This table covers 9 crystals of space group P-43m. The columns give transverse speed of sound, longitudinal speed of sound and bulk modulus, calculated with PET-OMAD-S using UPET 0.3.1.

```
crystal      transverse speed of sound (km/s)  longitudinal speed of sound (km/s)  bulk modulus (GPa)
Hg4TeS3                                  1.34                                 3.0                52.3
NbCu3Se4                                 1.97                                 3.4                37.1
Li4Mg4Bi3As                              2.24                                 3.7                35.1
Hf4Ni4GeSn3                              2.59                                 4.6               131.6
Li4Mg4BiAs3                              2.82                                 4.7                43.4
Ga4AsP3                                  3.06                                 5.4                73.5
Ni4Si5Ge3                                2.59                                 5.5               129.4
Si5C3                                    6.04                                10.2               159.4
GaB3N4                                   7.03                                11.5               307.4
```

For the longitudinal speed of sound, Hg4TeS3 marks the low end of the table and GaB3N4 the high end. As a tendency, a higher longitudinal speed of sound goes with a higher transverse speed of sound. The tendency does not hold for Ni4Si5Ge3 and Li4Mg4BiAs3. Ni4Si5Ge3 has a higher longitudinal speed of sound (5.5 km/s vs. 4.7 km/s). Its transverse speed of sound is nonetheless lower (2.59 km/s vs. 2.82 km/s).